### Results for crystals of the CsCl type: mean nearest-neighbour distance and elastic constant C44

The table lists the mean nearest-neighbour distance and elastic constant C44 of 10 crystals of the CsCl type, calculated with PET-MAD-S 1.6 in UPET.

```
crystal	mean nearest-neighbour distance (Å)	C44 (GPa)
RuSi	2.52	113.4
WMo	2.74	95.7
AlPd	2.64	94.5
HfRu	2.80	65.7
ScCd	3.06	56.3
ScAg	2.96	49.0
ScCu	2.81	43.0
LiAg	2.73	30.2
TlI	3.69	6.8
KI	3.71	4.5
```

- Crystals with a higher elastic constant C44 mostly have a smaller mean nearest-neighbour distance.
- ScCd and LiAg break the pattern. ScCd has the higher elastic constant C44, 56.3 GPa to 30.2 GPa, but its mean nearest-neighbour distance is larger, 3.06 Å to 2.73 Å.
- Across the table the mean nearest-neighbour distance ranges from 2.52 Å for RuSi to 3.71 Å for KI.